**Band gap, effective electron mass and ionisation energy in sheets that contain lead**

For 6 sheets that contain lead I give here the band gap, effective electron mass and ionisation energy. The values come from my own calculations with rev-vdW-DF2, run in VASP.

| crystal | band gap (eV) | electron mass (mₑ) | ionisation energy (eV) |
|---|---|---|---|
| PbC2O4 | 3.007 | 2.2 | 6.079 |
| SnPbO2 | 2.421 | 0.5 | 4.846 |
| PbBr2 | 2.785 | 0.3 | 7.183 |
| PbI2 | 2.529 | 0.3 | 6.511 |
| Pb2TeSe | 0.889 | 0.2 | 4.599 |
| PbBi2Se4 | 0.916 | 0.1 | 6.147 |

The effective electron mass ranges from 0.1 mₑ for PbBi2Se4 to 2.2 mₑ for PbC2O4. A larger band gap mostly goes with a larger effective electron mass in this table. The effective electron mass of PbBr2 is smaller than that of SnPbO2 (0.3 mₑ against 0.5 mₑ), even though PbBr2 has the larger band gap (2.785 eV against 2.421 eV).